Films that contain carbon and their calculated surface energy and mean nearest-neighbour distance

In the table below are the surface energy and mean nearest-neighbour distance of 7 films that contain carbon. These values were not taken from elsewhere but calculated by us with PET-MAD-S 1.6 in UPET.

| crystal | crystal structure | film | surface energy (J/m²) | mean nearest-neighbour distance (Å) |
|---|---|---|---|---|
| HfC(001) | rock salt | 9.2 Å | 1.83 | 2.2624 |
| Hf3TiC4(110) | P4/mmm | 9.1 Å | 1.81 | 2.2041 |
| ZrNbC2(11-20) | R-3m | 4.9 Å | 3.52 | 2.2017 |
| Cs2PdC2(11-20) | P-3m1 | 5.8 Å | 0.15 | 2.1534 |
| HfTi2CN2(010) | Imm2 | 8.7 Å | 1.61 | 2.0998 |
| Ti2VC2N(110) | I4mm | 8.4 Å | 1.54 | 2.0406 |
| Si4GeC(010) | Cm | 7.2 Å | 1.40 | 2.0189 |

Of all the entries, HfC(001) shows the largest mean nearest-neighbour distance, namely 2.2624 Å, and Si4GeC(010) the smallest, namely 2.0189 Å. There is a general tendency for the mean nearest-neighbour distance to be larger where the surface energy is higher, even if not every crystal follows it. Against this trend, Ti2VC2N(110) combines a higher surface energy than Cs2PdC2(11-20) (1.54 J/m² versus 0.15 J/m²) with a mean nearest-neighbour distance that is smaller (2.0406 Å versus 2.1534 Å).